The net spin moments per atom of crystals that contain oxygen

This table holds calculated values of the net spin moments per atom for 19 crystals that contain oxygen, obtained with PBE+U in GPAW. The crystal structures come from an earlier relaxation with PBEsol. The mean atomic mass is given by the formula and is not a calculated result.

```
crystal,net moment per atom (μB),mean atomic mass (u)
InCuSn2O6 (Pmm2),0.020,51
ZrCuTeO6 (P4_2nm),0.111,42
Hf2NbVO8 (Pmm2),0.166,52
HfVO4 (I-4m2),0.167,49
Ti2TaVO8 (Cmm2),0.167,38
Ni3WO6 (R3),0.200,46
Ba2VSbO6 (Fm-3m),0.200,54
VO2 (P4_2/mnm),0.333,28
Ta2CoO6 (P4_2/mnm),0.333,57
BaCaCr2O6 (P4/mmm),0.406,38
Y2Co2S3O3 (P-4m2),0.410,44
CdCoO3 (P4/mmm),0.478,44
Ba2MnMoO6 (Fm-3m),0.486,52
Ti4MnFeO8 (F-43m),0.488,31
Ta2MnO6 (P4_2/mnm),0.556,57
Sr2FeCoO6 (Fm-3m),0.633,39
ZnCoSO (P3m1),0.750,43
LaFe2BiO6 (P4/mmm),0.995,56
MnO (rock salt),2.500,35
```

MnO has the largest net spin moment per atom in the table, 2.500 μB, and InCuSn2O6 has the smallest, 0.020 μB. The table shows no clear relation between the net spin moment per atom and the mean atomic mass. Averaged over the 4 crystals that contain manganese, the net spin moment per atom is 1.008 μB, compared with 0.358 μB for the rest.